Using PBE+D3(BJ) in VASP, we calculated the maximum atomic spin moment and substitution energy of 14 point defects in crystals that contain selenium, and the results are listed below.

| crystal | crystal structure | defect | max. spin moment of an atom (μB) | substitution energy (eV) |
|---|---|---|---|---|
| VMoSe4 | P-6m2 | Bi-doped, cell of 24 atoms | 0.85 | 4.9 |
| WMoSe4 | C2/m | Sb-doped, cell of 24 atoms | 0.26 | 4.7 |
| MoSe2 | P6_3/mmc | Sb-doped, +3% biaxial strain in the (0001) plane, cell of 24 atoms | 0.24 | 4.0 |
| Sn4Se3S5 | Cm | P-doped, cell of 24 atoms | 0.20 | 2.1 |
| VMoSeS3 | P3m1 | Sb-doped, cell of 24 atoms | 0.55 | 1.8 |
| VWSe2S2 | P-6m2 | P-doped, cell of 24 atoms | 0.53 | 1.3 |
| ScVTe2Se2 | P-6m2 | P-doped, cell of 24 atoms | 0.74 | 0.9 |
| VWSeS3 | P3m1 | Cr-doped, cell of 24 atoms | 1.07 | 0.7 |
| Sc2CuSeS3 | P-6m2 | Br-doped, cell of 28 atoms | 0.05 | 0.4 |
| VMoSe2S2 | P-6m2 | I-doped, cell of 24 atoms | 0.00 | 0.3 |
| MnBi2Te2Se2 | Cm | S-doped, cell of 28 atoms | 4.15 | -0.1 |
| SbSeI | Pnma | S-doped, cell of 24 atoms | 0.15 | -0.2 |
| LuNbSe4 | P-6m2 | Ti-doped, −1% biaxial strain in the (0001) plane, cell of 24 atoms | 0.03 | -0.3 |
| VSbSe4 | P-6m2 | Ti-doped, cell of 24 atoms | 1.06 | -1.1 |

No clear pattern connects maximum atomic spin moment with substitution energy across the table. Of all entries, S-doped MnBi2Te2Se2 has the largest maximum atomic spin moment at 4.15 μB, and I-doped VMoSe2S2 has the smallest maximum atomic spin moment at 0.00 μB.

All defects are neutral, and their energies refer to atoms exchanged with the pure elements.